Using r2SCAN+D3(BJ) in GPAW 26.7.0, we calculate the band gap, effective electron mass, effective hole mass and volume per atom for each of 9 crystals that contain zirconium. The table shows the values.

| crystal | structure | band gap (eV) | electron mass (mₑ) | hole mass (mₑ) | volume per atom (Å³) |
|---|---|---|---|---|---|
| ZrTi2S6 | P-3m1 | 0.37 | 0.709 | 0.596 | 20.2 |
| ZrSn3Se8 | P-3m1 | 0.42 | 0.437 | 0.352 | 26.1 |
| ZrSnSe2S2 | P3m1 | 0.88 | 0.451 | 0.346 | 24.2 |
| ZrSn3S8 | P-3m1 | 0.92 | 0.568 | 0.612 | 22.9 |
| ZrSn2S6 | C2/m | 0.97 | 0.777 | 1.167 | 22.9 |
| ZrS2 | CdI2 type | 1.16 | 0.669 | 0.778 | 22.6 |
| ZrS2 | P6_3mc | 1.27 | 0.708 | 0.870 | 22.9 |
| ZrHfS4 | P3m1 | 1.27 | 0.724 | 0.816 | 22.7 |
| Zr2PtS6 | P-31m | 1.45 | 0.987 | 1.079 | 21.8 |

ZrSn2S6 has the largest effective hole mass in the table, 1.167 mₑ, and ZrSnSe2S2 has the smallest effective hole mass, 0.346 mₑ. In most cases, a larger effective electron mass goes with a larger effective hole mass. ZrTi2S6 and ZrS2 (CdI2 type) go against this tendency. The effective electron mass of ZrTi2S6 is larger (0.709 mₑ against 0.669 mₑ), yet its effective hole mass is smaller (0.596 mₑ against 0.778 mₑ).